### Band gap, surface energy and ionisation energy in films with (110) faces, calculated values

Listed below are 9 films with (110) faces with their band gap, surface energy and ionisation energy, all calculated in VASP with r2SCAN.

| crystal | crystal structure | film | band gap (eV) | surface energy (J/m²) | ionisation energy (eV) |
|---|---|---|---|---|---|
| HgS(110) | zinc blende | 22.9 Å | 0.319 | 0.233 | 5.7 |
| CdPb4Te5(110) | I4/m | 14.2 Å | 0.912 | 0.274 | 4.7 |
| CdGeAs2(110) | I-42d | 4.3 Å | 1.143 | 0.485 | 5.5 |
| InAgSe2(110) | I-42d | 6.6 Å | 1.743 | 0.350 | 5.9 |
| SrTe(110) | rock salt | 11.9 Å | 1.797 | 0.659 | 4.2 |
| MgO(110) | rock salt | 10.4 Å | 2.674 | 2.519 | 4.8 |
| AlN(110) | zinc blende | 12.4 Å | 3.251 | 2.545 | 5.8 |
| ZnF2(110) | rutile | 10.2 Å | 3.713 | 0.613 | 8.3 |
| HfSiO4(110) | I4_1/amd | 9.3 Å | 5.101 | 1.528 | 8.2 |

The band gap and the surface energy mostly rise together across the table. ZnF2(110) has a larger band gap than MgO(110) (3.713 eV against 2.674 eV). Its surface energy, at 0.613 J/m², is nevertheless lower than the 2.519 J/m² of MgO(110). At 5.101 eV, the band gap of HfSiO4(110) is the largest in the table. That of HgS(110), at 0.319 eV, is the smallest.